### Values of Fermi velocity, lattice parameter c, volume per atom and density for crystals of the CdI2 type

We calculated Fermi velocity, lattice parameter c, volume per atom and density for 9 crystals of the CdI2 type. The method was PBE and the program was VASP 6.6.1. The results are collected in the table below.

| crystal | mean Fermi velocity (×10⁵ m/s) | c (Å) | volume per atom (Å³) | density (g/cm³) |
|---|---|---|---|---|
| Sn2O | 8.85 | 6.443 | 19.86 | 7.06 |
| Mg2Co | 4.12 | 6.829 | 17.16 | 3.47 |
| Ga2Cu | 10.46 | 6.071 | 15.66 | 7.17 |
| Nb2B | 3.71 | 5.044 | 14.88 | 7.31 |
| Ir2Ru | 6.28 | 6.686 | 14.27 | 18.84 |
| Cu2Pt | 8.05 | 6.393 | 13.44 | 13.27 |
| V2B | 2.92 | 4.592 | 11.47 | 5.44 |
| MnFe2 | 2.80 | 2.422 | 11.18 | 8.25 |
| V2N | 3.91 | 4.427 | 10.62 | 6.04 |

For the volume per atom, the two ends of the range are Sn2O and V2N. Sn2O sits at the top with 19.86 Å³, and V2N sits at the bottom with 10.62 Å³. Compare the columns for volume per atom and lattice parameter c. Where the volume per atom is larger, the lattice parameter c is mostly larger too. The tendency does not hold everywhere. Take Ga2Cu and Ir2Ru. The volume per atom of Ga2Cu is 15.66 Å³ and that of Ir2Ru is 14.27 Å³, so Ga2Cu has the larger volume per atom. Even so, the lattice parameter c of Ga2Cu is smaller than that of Ir2Ru, 6.071 Å compared with 6.686 Å. As a rule, PBE overestimates volumes slightly. The densities it gives are then slightly too low.